The table lists the linear thermal expansion coefficient at 300 K and Young's modulus of 15 crystals that contain molybdenum, calculated with PET-OMAD-S in UPET. The mean atomic mass needed no calculation beyond the formula.

| crystal | structure | linear thermal expansion at 300 K (×10⁻⁶/K) | Young's modulus (GPa) | mean atomic mass (u) |
|---|---|---|---|---|
| MoB | I4_1/amd | 7 | 435.9 | 53 |
| Mo3PC2 | R32 | 5 | 418.4 | 57 |
| GaMo3 | Pm-3n | 6 | 311.8 | 89 |
| W3Mo | Fm-3m | 5 | 299.2 | 162 |
| TaW2Mo | Pmmm | 5 | 256.9 | 161 |
| Ni8WMo | P4/m | 9 | 251.4 | 75 |
| Cr3Mo | Fm-3m | 7 | 245.2 | 63 |
| CrMo | CsCl type | 6 | 242.9 | 74 |
| TaMo3 | P4/mmm | 5 | 225.5 | 117 |
| Al2Mo | P4/mmm | 4 | 139.1 | 50 |
| CaMoO4 | I4_1/a | 14 | 92.2 | 33 |
| Ca2WMoO8 | I-4 | 13 | 87.9 | 41 |
| Sr2WMoO8 | I-4 | 12 | 82.4 | 49 |
| CaMo2PbO8 | I-4 | 16 | 80.3 | 47 |
| CaMoS4 | I4_1/a | 17 | 39.6 | 44 |

The Young's modulus ranged from 39.6 GPa for CaMoS4 to 435.9 GPa for MoB. As a tendency, crystals with a higher mean atomic mass also showed a higher Young's modulus. TaMo3 and MoB went against this. TaMo3 had the higher mean atomic mass, 117 u against 53 u, but its Young's modulus, 225.5 GPa, was lower than the 435.9 GPa of MoB. Another pair that did not follow the tendency was TaW2Mo and Mo3PC2. TaW2Mo had the higher mean atomic mass (161 u versus 57 u), but its Young's modulus was lower, at 256.9 GPa against 418.4 GPa. Across the table, the 4 crystals that contain calcium had a mean Young's modulus of 75.0 GPa, and the others one of 264.4 GPa.